## A comparison of density and lattice parameter a for crystals of space group Pm-3n

For this report, the density and lattice parameter a of 14 crystals of space group Pm-3n were calculated with CHGNet 0.3.0 using the chgnet package, and the results are collected in the following table.

| crystal | density (g/cm³) | a (Å) |
|---|---|---|
| IrMo3 | 12.9 | 4.9838 |
| Nb3Ir | 11.2 | 5.1804 |
| V3Ir | 10.5 | 4.7839 |
| Ti3Pt | 8.8 | 5.0421 |
| Mo3Si | 8.8 | 4.9267 |
| Ti3Ir | 8.8 | 5.0282 |
| AlMo3 | 8.4 | 4.9912 |
| Ti3Hg | 8.0 | 5.2231 |
| Nb3Al | 7.2 | 5.2097 |
| VGe3 | 6.8 | 5.0867 |
| V3Ga | 6.8 | 4.7806 |
| Mn3Al | 6.8 | 4.5495 |
| Ti3Sb | 6.2 | 5.2271 |
| V3Al | 5.4 | 4.8114 |

The lattice parameter a does not follow the density in any obvious pattern across this set of crystals. The lattice parameter a ranges from 4.5495 Å for Mn3Al, which has the smallest lattice parameter a, up to 5.2271 Å for Ti3Sb, which has the largest lattice parameter a. If the table is split into the 4 crystals that contain titanium and the others, the mean lattice parameter a is 5.1301 Å for the first group and 4.9304 Å for the second.